### Mean nearest-neighbour distance, surface energy and density of states near the Fermi level in a set of films that contain iridium

Here I have collected mean nearest-neighbour distance, surface energy and density of states near the Fermi level for 12 films that contain iridium. All values were calculated with LDA, using VASP 6.6.1.

| crystal | crystal structure | film | mean nearest-neighbour distance (Å) | surface energy (J/m²) | DOS within 0.2 eV of the Fermi level (states/eV per atom) |
|---|---|---|---|---|---|
| Pd3Ir(10-10) | P-3m1 | 9.4 Å | 2.64 | 2.1 | 1.705 |
| InIrBi(110) | half-Heusler | 9.1 Å | 2.71 | 1.0 | 0.558 |
| MnIr(110) | P4/mmm | 3.7 Å | 2.57 | 3.6 | 1.502 |
| CoIr(11-20) | R-3m | 5.2 Å | 2.43 | 3.3 | 1.493 |
| AlIr(110) | CsCl type | 6.3 Å | 2.54 | 2.3 | 0.514 |
| VIrO4(100) | Cmmm | 9.4 Å | 1.88 | 1.4 | 0.732 |
| IrWO4(010) | Cmmm | 13.3 Å | 1.95 | 1.3 | 0.355 |
| IrMo(11-20) | WC type | 6.8 Å | 2.60 | 3.6 | 1.131 |
| PtIrGe2(100) | Pmn2_1 | 7.3 Å | 2.43 | 1.9 | 0.568 |
| NiIr2Si6(100) | Immm | 5.9 Å | 2.33 | 1.7 | 0.494 |
| Ba2IrO4(001) | I4/mmm | 13.1 Å | 2.19 | 0.6 | 0.493 |
| PtIr(10-10) | R-3m | 5.5 Å | 2.61 | 2.7 | 1.557 |

There is a tendency for surface energy and density of states near the Fermi level to go up together, with some exceptions. The tendency does not hold for IrMo(11-20) and Pd3Ir(10-10). Although IrMo(11-20) has the higher surface energy, 3.6 J/m² compared with 2.1 J/m², its density of states near the Fermi level of 1.131 states/eV per atom is lower than the 1.705 states/eV per atom of Pd3Ir(10-10). Taking the 3 crystals that contain oxygen separately, their mean surface energy comes to 1.1 J/m², while the others average 2.5 J/m².